PySCF 2.15.1 calculations at the PBE level gave the minimum direct gaps of 12 crystals of three elements shown in the table. Before the calculations, the structures were relaxed using PBEsol. Unlike the other columns, the mean atomic mass is not calculated but taken from the formula.

| crystal | structure | mean atomic mass (u) | minimum direct gap (eV) |
|---|---|---|---|
| TiGeO4 | Pnc2 | 31 | 2.68 |
| Cd3HgTe4 | Cm | 131 | 0.33 |
| SnAsO3 | Fm-3m | 48 | 0.85 |
| Pb2TeS | R-3m | 144 | 0.50 |
| PbZrO3 | cubic perovskite | 69 | 2.37 |
| La2TeO2 | I4/mmm | 87 | 2.22 |
| Ti2SnO6 | C222 | 34 | 3.64 |
| Li6Br3N | Fm-3m | 30 | 2.40 |
| In4AsP3 | Cm | 78 | 0.35 |
| Ba2CdAs2 | Cmc2_1 | 107 | 0.51 |
| BaTiO3 | Amm2 | 47 | 2.52 |
| HfSi3O8 | C2/m | 33 | 3.50 |

Of all crystals in the table, Ti2SnO6 has the largest minimum direct gap, at 3.64 eV. Cd3HgTe4 has the smallest, at 0.33 eV. There is a tendency for the minimum direct gap to be smaller in crystals whose mean atomic mass is higher. Ti2SnO6 has a higher mean atomic mass than Li6Br3N (34 u against 30 u), but its minimum direct gap is larger (3.64 eV against 2.40 eV). Ba2CdAs2 and In4AsP3 form another exception. Although Ba2CdAs2 has a higher mean atomic mass than In4AsP3 (107 u and 78 u), the minimum direct gap of Ba2CdAs2 (0.51 eV) is larger than that of In4AsP3 (0.35 eV). The mean minimum direct gap is 2.54 eV for the 7 crystals that contain oxygen and 0.82 eV for all other crystals in the table.